The table lists 9 point defects in crystals that contain aluminium together with their maximum shift of a host atom, outward shift of the neighbours and defect formation energy, as calculated with r2SCAN in VASP.

```
crystal,crystal structure,defect,max. shift of a host atom (Å),mean outward shift of neighbours (Å),defect formation energy (eV)
TiAl2,I4_1/amd,"Al vacancy (next to 6 Al and 6 Ti), cell of 23 atoms",0.047,-0.02,1.768
Al7Cu,C2/m,"Cu-on-Al antisite (site 2 of 4), cell of 32 atoms",0.086,-0.03,0.064
ScAl2,cubic Laves,"Al vacancy, cell of 23 atoms",0.095,-0.09,1.281
NbAl10Mo,P312,"Nb-on-Al antisite (site 1 of 5), cell of 36 atoms",0.096,0.02,0.208
Al3Ga5As8,P3m1,"As-on-Al antisite (site 3 of 3), cell of 48 atoms",0.181,0.14,2.643
ScAlGa3InN6,R3,"N vacancy (next to 3 Ga and 1 Sc), cell of 23 atoms",0.226,-0.09,3.675
AlIn2N3,P3m1,"Al-on-In antisite (site 1 of 2), cell of 24 atoms",0.248,-0.20,-3.085
AlInSbP,R3m,"P vacancy, cell of 27 atoms",0.555,-0.26,3.230
AlIn7Sb2As6,Pm,"As vacancy (site 6 of 6), cell of 31 atoms",0.654,-0.11,2.640
```

Where the outward shift of the neighbours is larger, the maximum shift of a host atom is usually smaller. The As-on-Al antisite in Al3Ga5As8 and the Cu-on-Al antisite in Al7Cu go against this. The outward shift of the neighbours of the As-on-Al antisite in Al3Ga5As8 is larger (0.14 Å versus −0.03 Å), but its maximum shift of a host atom, 0.181 Å, is larger than the 0.086 Å of the Cu-on-Al antisite in Al7Cu. The maximum shift of a host atom is largest for the As vacancy in AlIn7Sb2As6 and smallest for the Al vacancy in TiAl2, with values of 0.654 Å and 0.047 Å. Averaged over the 4 crystals that contain indium, the maximum shift of a host atom is 0.421 Å. The other crystals average 0.101 Å.

Defects are taken as neutral throughout, and atoms are exchanged with the pure elements when computing their energies.